### Calculated maximum zone-centre phonon frequency without LO shift, Poisson's ratio, bulk modulus and Young's modulus of crystals that contain cobalt

Listed below are the calculated maximum zone-centre phonon frequency without LO shift, Poisson's ratio, bulk modulus and Young's modulus of 14 crystals that contain cobalt. All values come from SevenNet-l3i5 calculations carried out in SevenNet.

| crystal | structure | max. phonon at Γ, no LO shift (cm⁻¹) | Poisson's ratio | bulk modulus (GPa) | Young's modulus (GPa) |
|---|---|---|---|---|---|
| Sc2NbCoO6 | C2/m | 670.5 | 0.32 | 89 | 99 |
| Ba2TaCoO6 | P4/mmm | 646.4 | 0.26 | 116 | 170 |
| CoNiRu2Si8 | R3m | 416.2 | 0.43 | 161 | 69 |
| CoPd2PtSi4 | Pm | 392.3 | 0.38 | 166 | 115 |
| TiAl5CoMo | P4/mmm | 373.1 | 0.42 | 130 | 64 |
| MnAlCoCu | P4mm | 362.7 | 0.32 | 133 | 147 |
| Ti3TaCo8 | R3m | 336.9 | 0.34 | 189 | 179 |
| CoNi3 | I4/mmm | 318.5 | 0.31 | 235 | 269 |
| CoCu2 | I4/mmm | 307.9 | 0.37 | 188 | 144 |
| Fe2CoNi | I4/mmm | 270.1 | 0.33 | 189 | 194 |
| CoRu5Sn6 | C2/m | 234.1 | 0.38 | 133 | 93 |
| Ti3Co5 | Im-3m | 228.4 | 0.39 | 165 | 108 |
| CrCoTe2 | P-3m1 | 209.1 | 0.33 | 83 | 83 |
| InCoAu2Bi | P3m1 | 196.8 | 0.39 | 37 | 24 |

The table shows a tendency for the bulk modulus to be higher in crystals whose Young's modulus is higher. One exception concerns Ba2TaCoO6 and CoNiRu2Si8. The Young's modulus is higher for Ba2TaCoO6 (170 GPa) than for CoNiRu2Si8 (69 GPa), while the bulk modulus of Ba2TaCoO6, at 116 GPa, is lower than that of CoNiRu2Si8, at 161 GPa.